This table holds the net spin moment per atom and formation energy that I calculated for 9 crystals that contain vanadium. The calculations were done with PBE in VASP.

```
crystal,structure,net moment per atom (μB),formation energy (eV/atom)
VMn2Si2P10,C2/c,0.12,-0.284
La2VMnO6,P4/mmm,0.49,-2.740
TiV3O8,Cm,0.25,-2.544
VAl12Pd12Pt,R-3,0.08,-0.846
Ta6V3Co3C2,Imm2,0.03,-0.396
NbVO4,P-42_1m,0.33,-2.542
Ba6SrV10,R-3m,0.00,0.738
ZrVPb2S6,P-3m1,0.07,-0.764
VTeO,Cmmm,0.47,-1.170
```

As a rule, the formation energy is lower where the net spin moment per atom is larger, though not in every case. This does not hold for VMn2Si2P10 and ZrVPb2S6. Although VMn2Si2P10 has the larger net spin moment per atom (0.12 μB against 0.07 μB), its formation energy of -0.284 eV/atom is higher than that of ZrVPb2S6, -0.764 eV/atom. The largest value of net spin moment per atom in this set, 0.49 μB, is that of La2VMnO6. The smallest, 0.00 μB, is that of Ba6SrV10. I note that calculations like these cannot tell which of the crystals can be made. Some of them exist only on paper.